I used SIESTA with AM05 to calculate the minimum direct gaps for 11 crystals that contain barium. The table gives the values I obtained. For the geometry of each crystal I used structures relaxed earlier with PBEsol. I did not calculate the mean atomic mass, since it can be worked out from the chemical formula alone.

```
crystal      structure  minimum direct gap (eV)  mean atomic mass (u)
Ba3ZrTi2O9        P4mm                     2.04                    50
BaCaZr2O6         Imm2                     3.69                    46
BaAlGaBr2O3      P-62c                     2.73                    55
Ba2CaTi3O9        Cmmm                     1.93                    40
Ba2SrTi3O9        P4mm                     2.23                    43
BaCa2F6          P-3m1                     7.03                    37
BaSrZr2O6         Amm2                     3.44                    50
Ba2TaBiO6         C2/m                     2.50                    76
BaAlGaO3F2       P-62c                     4.11                    40
BaHfAl2O6          R32                     3.23                    47
BaTiAl2O6       P4/mmm                     0.91                    34
```

The mean atomic mass and the minimum direct gap do not seem to be related in any clear way here.